We calculated the heat capacity at 300 K, formation energy and longitudinal speed of sound of 13 crystals that contain iodine. The method was PET-OMAD-S, and the program was UPET.

| crystal | isobaric heat capacity at 300 K (J/(K·mol of atoms)) | formation energy (eV/atom) | longitudinal speed of sound (km/s) |
|---|---|---|---|
| Na4ICl3 (Pm-3m) | 26.0 | -1.67 | 3.802 |
| Ca2AsI (R-3m) | 24.8 | -1.49 | 3.766 |
| Cu4I3Br (P-43m) | 24.7 | -0.26 | 3.443 |
| Cs2RbI3 (P-3m1) | 26.6 | -1.64 | 2.278 |
| Ba2PI (R-3m) | 24.9 | -1.48 | 3.056 |
| Cu4I3Cl (P-43m) | 24.8 | -0.27 | 3.539 |
| CuI (zinc blende) | 24.6 | -0.25 | 3.398 |
| Cu4IBr3 (P-43m) | 24.5 | -0.29 | 3.506 |
| Ca2PI (R-3m) | 24.4 | -1.50 | 4.227 |
| Rb2IBr (P4/mmm) | 26.2 | -1.71 | 2.401 |
| Na4IBr3 (Pm-3m) | 25.9 | -1.57 | 3.188 |
| K4ICl3 (Pm-3m) | 26.5 | -1.84 | 3.416 |
| RbI (rock salt) | 26.5 | -1.60 | 2.202 |

Of all crystals listed, CuI has the highest formation energy (-0.25 eV/atom). K4ICl3 has the lowest formation energy (-1.84 eV/atom). There is an inverse tendency between formation energy and heat capacity at 300 K. Crystals with a higher formation energy mostly show a lower heat capacity at 300 K. The trend does not hold for Cu4I3Cl and Ca2PI. Cu4I3Cl has a higher formation energy than Ca2PI (-0.27 eV/atom and -1.50 eV/atom). Its heat capacity at 300 K of 24.8 J/(K·mol of atoms) is still higher than the 24.4 J/(K·mol of atoms) of Ca2PI. Cu4I3Br and Cu4IBr3 form another exception. The formation energy of Cu4I3Br (-0.26 eV/atom) is higher than that of Cu4IBr3 (-0.29 eV/atom). The heat capacity at 300 K of Cu4I3Br (24.7 J/(K·mol of atoms)) is, however, higher than that of Cu4IBr3 (24.5 J/(K·mol of atoms)). The 4 crystals that contain copper have a mean formation energy of -0.27 eV/atom. For the others, the mean is -1.61 eV/atom.